### Calculated volume per atom and density of elemental crystals

Below are volume per atom and density of 7 elemental crystals, all computed with PBEsol+D3(BJ)+ATM using GPAW.

| crystal | structure | volume per atom (Å³) | density (g/cm³) |
|---|---|---|---|
| Sb | R-3m | 28.51 | 7.1 |
| Pb | hcp | 28.27 | 12.2 |
| Ge | Cmcm | 17.61 | 6.8 |
| Au | Cmcm | 16.93 | 19.3 |
| Ti | hcp | 16.00 | 5.0 |
| Rh | hcp | 13.44 | 12.7 |
| Ni | fcc | 10.30 | 9.5 |

Of all entries, Sb has the largest volume per atom, at 28.51 Å³, and Ni the smallest, at 10.30 Å³. No clear link between the density and the volume per atom appears here. Dividing the mean atomic mass (u) by the volume per atom (Å³) and multiplying by 1.6605 gives the density in g/cm³.